# Calculated net spin moment per atom and formation energy of crystals of space group Cm

For this exercise I calculated the net spin moment per atom and formation energy of 8 crystals of space group Cm with PBEsol, running VASP, and collected the results in the table below. I did not calculate the mean atomic mass. It comes directly from the chemical formula.

| crystal | net moment per atom (μB) | formation energy (eV/atom) | mean atomic mass (u) |
|---|---|---|---|
| FeAuTe2 | 0.000 | 0.164 | 127.0 |
| In4CoAg6Au | 0.091 | 0.011 | 113.5 |
| CoNi3Pt2 | 0.746 | −0.033 | 104.2 |
| Zn4Cd3CuO8 | 0.063 | −1.137 | 49.4 |
| GdGa3O6 | 0.700 | −2.281 | 46.2 |
| HfTiV2O8 | 0.167 | −2.877 | 38.0 |
| Ti2TaVO8 | 0.167 | −2.908 | 38.0 |
| Gd2AlGaO6 | 1.400 | −3.028 | 50.7 |

The formation energy ranges from −3.028 eV/atom for Gd2AlGaO6 up to 0.164 eV/atom for FeAuTe2. A higher mean atomic mass tends to come with a higher formation energy here, although the pattern is not strict. Among the exceptions I count Gd2AlGaO6 and GdGa3O6. Here the crystal with the higher mean atomic mass, Gd2AlGaO6 (50.7 u against 46.2 u), has the lower formation energy (−3.028 eV/atom against −2.281 eV/atom). Averaged over the 5 crystals that contain oxygen, the formation energy is −2.446 eV/atom, against 0.047 eV/atom for the rest.